Below are the outward shift of the neighbours and defect formation energy of 11 point defects in crystals that contain nickel. They were calculated, not measured. The method was SevenNet-l3i5, and the program was SevenNet.

| crystal | crystal structure | defect | mean outward shift of neighbours (Å) | defect formation energy (eV) |
|---|---|---|---|---|
| Co2NiS4 | spinel | S vacancy, cell of 27 atoms | 0.2 | 1.8 |
| NiSi | P2_13 | Ni-on-Si antisite, cell of 32 atoms | 0.2 | −2.0 |
| Ni5Pt2IrSi8 | Pm | Pt-on-Ni antisite (site 4 of 5), cell of 32 atoms | 0.1 | −0.2 |
| Al5Ni2 | P6_3/mmc | Al-on-Ni antisite (12-fold site), cell of 28 atoms | 0.0 | 2.6 |
| Ni6SiGe | P4/mmm | Si vacancy, cell of 31 atoms | 0.0 | 3.0 |
| Fe2Ni3Pt3 | P-4m2 | Fe vacancy (next to 4 Ni and 8 Pt), cell of 31 atoms | 0.0 | 1.2 |
| ZrNi2 | cubic Laves | Ni vacancy, cell of 23 atoms | −0.1 | 1.9 |
| Ni3Sn | P6_3/mmc | Ni-on-Sn antisite, cell of 24 atoms | −0.1 | 1.4 |
| Ni2Pt2SiGe3 | Pm | Pt vacancy (next to 4 Ge, 4 Ni and 2 Si), cell of 31 atoms | −0.1 | 1.7 |
| CoNi2Si6 | Immm | Ni vacancy, cell of 35 atoms | −0.1 | 1.4 |
| AlNiCu2 | F-43m | Cu vacancy (next to 4 Al and 4 Cu), cell of 31 atoms | −0.2 | 0.3 |

The Si vacancy in Ni6SiGe has the highest defect formation energy of the table, 3.0 eV. The Ni-on-Si antisite in NiSi has the lowest, −2.0 eV. The outward shift of the neighbours and the defect formation energy show no clear relation in this table. The defects are neutral. Their energies refer to atoms exchanged with the pure elements.